## Calculated volume per atom and density for crystals of space group R3m that contain arsenic

Here are volume per atom and density for 12 crystals of space group R3m that contain arsenic. None of these are measured. They were calculated with PBEsol in VASP. The mean atomic mass does not depend on the method. It follows from the formula.

| crystal | volume per atom (Å³) | density (g/cm³) | mean atomic mass (u) |
|---|---|---|---|
| AlB3SbAs3 | 17.020 | 5.0 | 50.74 |
| CuGeAsS | 19.764 | 5.1 | 60.79 |
| Al4In3As6N | 23.232 | 4.7 | 65.42 |
| SrTiNi2As2 | 18.040 | 6.2 | 67.12 |
| Al2Sb5As5P2 | 29.030 | 4.5 | 78.52 |
| Ga7Sb2As5 | 24.348 | 5.4 | 79.01 |
| Ga2In5As6N | 24.699 | 5.7 | 84.08 |
| Ga3In4As7 | 25.871 | 5.5 | 85.21 |
| Ga2In3As5 | 26.021 | 5.5 | 85.85 |
| GaIn6As6P | 27.059 | 5.4 | 88.51 |
| Al2Ga3Bi2As3 | 26.278 | 5.7 | 90.59 |
| GePbAs2 | 27.592 | 6.5 | 107.42 |

- Volume per atom and mean atomic mass tend to go together. Where the volume per atom is larger, the mean atomic mass is usually higher too.
- The tendency does not hold for Al2Sb5As5P2 and Ga2In3As5. The volume per atom is 29.030 Å³ for Al2Sb5As5P2 and 26.021 Å³ for Ga2In3As5. The mean atomic mass is 78.52 u for Al2Sb5As5P2 and 85.85 u for Ga2In3As5, so lower for Al2Sb5As5P2.
- The largest volume per atom in the table belongs to Al2Sb5As5P2. The smallest belongs to AlB3SbAs3.